This entry gives the calculated surface energy and mean nearest-neighbour distance for 8 films that contain aluminium, obtained with PET-OMAD-S in UPET.

```
crystal            crystal structure    film  surface energy (J/m²)  mean nearest-neighbour distance (Å)
Al2GaInN4(100)                   I-4   6.8 Å                   2.53                               1.8547
AlIn2Sb2N(100)                 I-4m2   6.2 Å                   0.54                               2.4126
Al3Ga2InAs6(010)                  Cm  18.3 Å                   0.69                               2.4592
AlCu(11-20)                     R-3m   6.9 Å                   1.39                               2.5166
AlIn4As3P2(100)                   C2   4.7 Å                   0.91                               2.5219
AlRh(110)                  CsCl type   6.4 Å                   1.94                               2.5381
AlIn2Sb2As(11-20)               P3m1   4.4 Å                   0.44                               2.6224
Nb3Al8(100)                     C2/m   9.2 Å                   2.07                               2.7102
```

The mean nearest-neighbour distance ranges from 1.8547 Å for Al2GaInN4(100) to 2.7102 Å for Nb3Al8(100). In these crystals, the mean nearest-neighbour distance does not follow the surface energy in any clear way.